# Calculated Debye temperature and density of crystals that contain molybdenum

Below are the Debye temperature and density of 7 crystals that contain molybdenum. All values come from calculations with PBEsol in the unnamed code.

\begin{tabular}{lrrr}
\hline
crystal & structure & elastic Debye temperature (K) & density (g/cm³) \\
\hline
TiTaMo & P3m1 & 314.12 & 11.0 \\
TaW3Mo & Fmm2 & 363.71 & 17.3 \\
Na4WMoO8 & F-43m & 364.72 & 4.4 \\
RuMo & P4/mmm & 469.66 & 11.4 \\
WMoSiGe3 & Amm2 & 536.12 & 10.1 \\
Ta2WMoC4 & Pmm2 & 577.56 & 13.3 \\
Ta2MoC3 & P-3m1 & 608.77 & 12.8 \\
\hline
\end{tabular}

In this table, the Debye temperature and the density show no clear relation. Consider TaW3Mo and Na4WMoO8: the Debye temperatures are nearly equal, 363.71 K and 364.72 K, but the densities are 17.3 g/cm³ and 4.4 g/cm³.